Calculated mean nearest-neighbour distance, Poisson's ratio and estimated Vickers hardness of crystals of space group P-43m

Calculations with LDA, run in Quantum ESPRESSO, supply the mean nearest-neighbour distance, Poisson's ratio and estimated Vickers hardness of the 6 crystals of space group P-43m in the table.

| crystal | mean nearest-neighbour distance (Å) | Poisson's ratio | estimated Vickers hardness (GPa) |
|---|---|---|---|
| Al4AsP3 | 2.367 | 0.275 | 7 |
| Al4SbAs3 | 2.478 | 0.270 | 6 |
| Al4As3P | 2.397 | 0.271 | 6 |
| Si3C5 | 1.722 | 0.161 | 34 |
| Al4P3N | 2.102 | 0.273 | 9 |
| Al4Sb3As | 2.544 | 0.271 | 5 |

As a rule, the crystals with the higher estimated Vickers hardness show the smaller mean nearest-neighbour distance. The mean nearest-neighbour distance ranges from 1.722 Å for Si3C5 to 2.544 Å for Al4Sb3As.